## Calculated lattice parameter a and density of crystals of space group P-62m that contain phosphorus

For 17 crystals of space group P-62m that contain phosphorus, the table gives lattice parameter a and density. The values come from PBEsol calculations run in GPAW 26.7.0. The mean atomic mass is not a calculated result. It follows from the formula.

```
crystal       mean atomic mass (u)   a (Å)  density (g/cm³)
NaSrP                           47  7.6105            3.159
Rb2KTi3P3Br6                    62  7.2345            3.594
Ti3P2S3                         38  6.7233            3.856
BaLiP                           58  7.5904            3.859
Zr3P2S3                         54  7.0618            4.686
CaAgP                           60  6.9314            5.160
Ca3Ag3AsP2                      65  6.9879            5.437
Ca3Ag3As2P                      69  7.0569            5.715
TiCrP                           44  6.3501            5.822
LiRuP                           46  6.2904            6.160
ScRuP                           59  6.4832            6.716
V6As5P                          59  5.5596            6.811
Hf3P2S3                         87  7.0423            7.654
ZrRuP                           74  6.4099            8.291
ScAuP                           91  6.7407            8.934
Ta2NbP3                         91  5.6933            9.754
Ta6AsP5                        110  5.6764           11.597
```

At the top of the range in lattice parameter a stands NaSrP with 7.6105 Å. At the bottom stands V6As5P with 5.5596 Å. On the whole, density runs against lattice parameter a: where the lattice parameter a is larger, the density tends to be lower.

Ca3Ag3As2P and Ti3P2S3 go against this: Ca3Ag3As2P has the larger lattice parameter a of the two (7.0569 Å against 6.7233 Å), yet its density is higher, 5.715 g/cm³ against 3.856 g/cm³. Another case runs against the tendency. The lattice parameter a of ScAuP (6.7407 Å) is larger than that of LiRuP (6.2904 Å), whereas the density of ScAuP (8.934 g/cm³) is higher than the density of LiRuP (6.160 g/cm³). The lattice parameter a barely separates Ti3P2S3 (6.7233 Å) from ScAuP (6.7407 Å), whereas the density does: 3.856 g/cm³ against 8.934 g/cm³.